Calculated density and minimum direct gap of crystals of three elements

The density and minimum direct gap of 9 crystals of three elements were calculated with PBE by means of VASP. The values are reported in the table below.

| crystal | density (g/cm³) | minimum direct gap (eV) |
|---|---|---|
| Zn3CdO4 (P3m1) | 5.74 | 0.2 |
| CaLiF3 (Cmcm) | 2.61 | 6.7 |
| CaPdF6 (R-3) | 3.50 | 2.1 |
| Bi2TeS2 (I4_1md) | 5.57 | 1.4 |
| ZrHf3O8 (Cm) | 7.07 | 4.9 |
| Mg5Te3Se2 (R3m) | 3.51 | 1.8 |
| Lu2Zr2O7 (Fd-3m) | 7.57 | 2.3 |
| Zr3Hf2O10 (C2/m) | 7.92 | 3.6 |
| Sc3AlN4 (I4/mmm) | 4.16 | 0.4 |

Within this set of crystals, the density shows no evident dependence on the minimum direct gap. At one end of the range lies CaLiF3, with a minimum direct gap of 6.7 eV, and at the other end lies Zn3CdO4, with a minimum direct gap of 0.2 eV.